## Values of volume per atom and density for crystals of three elements

Each row of the table is one of 19 crystals of three elements. The columns hold volume per atom and density, and these were computed in SIESTA with WC.

```
crystal    structure  volume per atom (Å³)  density (g/cm³)
CaCuS2        P4/mmm                19.280              3.6
ScAlN2          C2/m                 9.922              4.2
Zr3Ti5Si8         Pm                15.747              4.9
Cd2SeS         P-4m2                26.091              5.3
ScZn3C2       P6/mmm                12.087              6.1
KTlO            C2/m                23.315              6.2
InCuO2      P6_3/mmc                13.889              6.3
Cd5Se2S3        R-3m                20.997              6.5
MoTeS          F-43m                21.914              6.5
Na2Sn5Bi      I4/mmm                26.944              6.5
Mn3CoB4           Pm                 8.063              6.9
YRu2Si2       I4/mmm                16.420              7.0
Co3Ge2Se2       R-3m                14.679              7.8
Pb5Se2S3        R-3m                27.267              7.9
TiNb5N6         Cmmm                10.463              7.9
CuAgSn2         Pnnm                20.696              8.2
Hf3NbO8         Cmmm                10.553              9.9
TiTaC2          R-3m                10.542             10.0
RuBiO3           R3c                11.932             10.0
```

For the volume per atom, the two ends of the range are Pb5Se2S3 and Mn3CoB4. Pb5Se2S3 sits at the top with 27.267 Å³, and Mn3CoB4 sits at the bottom with 8.063 Å³. The density and the volume per atom show no clear relation in this table. Density is the mean atomic mass divided by the volume per atom. With the mass in u and the volume in Å³, we multiply by 1.6605 to get g/cm³. The density alone does not fix the volume per atom. ScZn3C2 and KTlO have a similar density, 6.1 g/cm³ and 6.2 g/cm³, and still a clearly different volume per atom, 12.087 Å³ and 23.315 Å³. It helps to look at a subset. Among the crystals, 5 contain sulfur. Their mean volume per atom is 23.110 Å³, against 14.661 Å³ for the remaining ones.